### Table of effective electron mass, band gap and volume per atom for crystals that contain strontium

Quantum ESPRESSO calculations with PBEsol gave the effective electron mass, band gap and volume per atom of the 17 crystals that contain strontium in the table.

| crystal | structure | electron mass (mₑ) | band gap (eV) | volume per atom (Å³) |
|---|---|---|---|---|
| BaSrTi2O6 | Imm2 | 0.63 | 2.0 | 12.3 |
| SrSc2TiO6 | R32 | 1.07 | 2.3 | 12.4 |
| BaSrLiReO6 | F-43m | 0.91 | 1.9 | 12.6 |
| Sr2ScNbO6 | Amm2 | 1.20 | 1.6 | 13.2 |
| BaSrZrTiO6 | Pmmm | 0.59 | 2.3 | 13.3 |
| Sr2ZrHfO6 | P4/mbm | 0.68 | 3.9 | 13.5 |
| SrO2 | I4/mmm | 0.59 | 2.8 | 13.6 |
| Sr2CaMoO6 | Fm-3m | 0.82 | 2.1 | 13.8 |
| SrMgHfPbO6 | Pmm2 | 0.44 | 1.4 | 14.5 |
| Sr2Ca2Al6O13 | Fmm2 | 0.45 | 3.6 | 15.4 |
| BaSrCa2F8 | P2/m | 0.54 | 6.5 | 15.5 |
| Sr6GeO8 | Fm-3m | 0.38 | 1.7 | 16.5 |
| SrO | rock salt | 0.50 | 3.2 | 16.8 |
| Sr2SiCN4 | C2/m | 0.57 | 1.5 | 17.6 |
| SrCa2N2 | P-3m1 | 0.26 | 1.7 | 18.1 |
| CsSrF3 | cubic perovskite | 0.46 | 6.3 | 21.2 |
| SrCa2S3 | P-3m1 | 0.40 | 2.2 | 23.7 |

On the whole, the volume per atom is smaller for crystals whose effective electron mass is larger. Not every pair fits. Although the effective electron mass of Sr2SiCN4 is larger than that of SrMgHfPbO6 (0.57 mₑ, 0.44 mₑ), its volume per atom, 17.6 Å³, is larger than the 14.5 Å³ of SrMgHfPbO6. The 12 crystals that contain oxygen have a mean volume per atom of 14.0 Å³, the others one of 19.2 Å³.

Band gaps calculated with PBEsol are usually smaller than measured ones.